Below are the density of states near the Fermi level and work function of 10 films that contain tantalum. Each value comes from a PBE calculation carried out in SIESTA 5.4.2. The geometries were taken from an earlier relaxation with LDA, a method different from the one used here.

```
crystal	crystal structure	film	DOS within 0.2 eV of the Fermi level (states/eV per atom)	work function (eV)
HfTiTaN3(11-20)	P3m1	9.2 Å	0.48	3.0
TaW3Si3Ge2(100)	–	12 Å, Ta at the surface	0.38	3.0
TiTa3C3(11-20)	R3m	6.1 Å	0.64	3.4
TaRe(100)	Cmmm	7.9 Å	1.03	3.5
Ta2Ni(101)	I4/mcm	3.8 Å	1.09	3.7
Ta2NbAl9(100)	C2/m	13.6 Å	0.40	4.1
TiTaNbMo3(010)	Cmm2	9.1 Å	1.01	4.2
TiTaWMo(010)	Cmm2	4.5 Å	1.03	4.3
TaGeC2(10-10)	P6_3mc	14.1 Å	0.23	4.5
TaNbW2O8(010)	Cmmm	7.0 Å	0.32	5.0
```

Sorting the crystals by work function leaves their density of states near the Fermi level without any recognisable pattern. Among these crystals, TaGeC2(10-10) has the lowest density of states near the Fermi level, 0.23 states/eV per atom, and Ta2Ni(101) the highest, 1.09 states/eV per atom.